# Calculation record: minimum direct gaps of crystals that contain phosphorus

The following table holds the minimum direct gaps of 6 crystals that contain phosphorus. The values come from calculations in VASP 6.6.1 with r2SCAN+D3(BJ). Structural relaxation was done in advance, with r2SCAN. The column of mean atomic mass is derived from the formula alone.

| crystal | mean atomic mass (u) | minimum direct gap (eV) |
|---|---|---|
| MgGeAsP (I2_12_12_1) | 50.71 | 1.64 |
| Ga3Sb2P (Imm2) | 80.61 | 0.51 |
| AlInSbP (R3m) | 73.63 | 0.51 |
| Al2SbP (P3m1) | 51.67 | 0.73 |
| B2SbP (R3m) | 43.59 | 1.69 |
| SrZn2P2 (P-3m1) | 56.07 | 1.28 |

The mean atomic mass of MgGeAsP, 50.71 u, is close to that of Al2SbP, 51.67 u. Their minimum direct gaps differ clearly: 1.64 eV against 0.73 eV. Across the table, the minimum direct gap mostly decreases as the mean atomic mass increases. Compared with Al2SbP, SrZn2P2 has a higher mean atomic mass (56.07 u against 51.67 u) but a minimum direct gap that is larger (1.28 eV against 0.73 eV). This pair runs against the tendency.